All band gap and density values for the 15 crystals of space group Pnma below were calculated in VASP 6.6.1 at the rev-vdW-DF2 level.

```
crystal  band gap (eV)  density (g/cm³)
PtSi               0.0            12.15
WTeSe              0.9             9.24
GePbO2             1.8             7.55
BiSeCl             1.6             6.40
LaScO3             3.9             5.78
SbSeI              1.3             5.73
BaF2               6.9             5.34
SnI2               1.8             5.20
Sb2S3              1.2             4.66
SnSO4              3.8             4.34
GeF2               4.1             3.84
As2S3              1.1             3.81
MoS3               0.6             3.34
ScHO2              4.6             3.27
P2S3               0.8             2.63
```

The density and the band gap show no clear relation to each other in this table. In the series P2S3 2.63 g/cm³, As2S3 3.81 g/cm³, Sb2S3 4.66 g/cm³, each step down the group brings an increase in the density. Although the density of GeF2 (3.84 g/cm³) is almost equal to that of As2S3 (3.81 g/cm³), their band gaps differ markedly, at 4.1 eV and 1.1 eV. Averaged over the 5 entries that contain sulfur, the density is 3.76 g/cm³, compared with 6.45 g/cm³ for the rest.